Electron affinity, mean nearest-neighbour distance, ionisation energy and surface energy computed for films that contain aluminium

Calculations with LDA in CP2K were carried out for 9 films that contain aluminium, and the resulting electron affinity, mean nearest-neighbour distance, ionisation energy and surface energy are tabulated below.

| crystal | crystal structure | film | electron affinity (eV) | mean nearest-neighbour distance (Å) | ionisation energy (eV) | surface energy (J/m²) |
|---|---|---|---|---|---|---|
| AlGaSbAs(11-20) | R3m | 6.2 Å | 5.008 | 2.4785 | 5.039 | 0.769 |
| AlGaSbP(11-20) | R3m | 6.2 Å | 5.147 | 2.4097 | 5.168 | 0.746 |
| AlIn2P3(010) | Cc | 7.0 Å | 4.050 | 2.3843 | 5.538 | 0.763 |
| AlP(10-10) | wurtzite | 10.0 Å | 4.058 | 2.3034 | 5.820 | 0.978 |
| AlGaCu2O4(10-10) | P-3m1 | 10.1 Å | 4.393 | 1.8512 | 5.325 | 1.074 |
| AlTlSeS(11-20) | R3m | 5.5 Å | 3.650 | 2.4603 | 5.512 | 0.430 |
| AlN(110) | zinc blende | 6.2 Å | 3.265 | 1.8036 | 5.955 | 2.597 |
| AlBBiAs(11-20) | R3m | 7.9 Å | 4.341 | 2.1947 | 4.876 | 0.855 |
| Al5SbAs2P2(010) | Imm2 | 4.0 Å | 3.789 | 2.3548 | 5.082 | 0.762 |

The mean nearest-neighbour distance ranges from 1.8036 Å for AlN(110) to 2.4785 Å for AlGaSbAs(11-20). Where the surface energy is higher, the mean nearest-neighbour distance is usually smaller. This does not hold for AlGaSbAs(11-20) and AlGaSbP(11-20). The surface energy of AlGaSbAs(11-20) is higher, 0.769 J/m² against 0.746 J/m², while its mean nearest-neighbour distance is larger, 2.4785 Å against 2.4097 Å.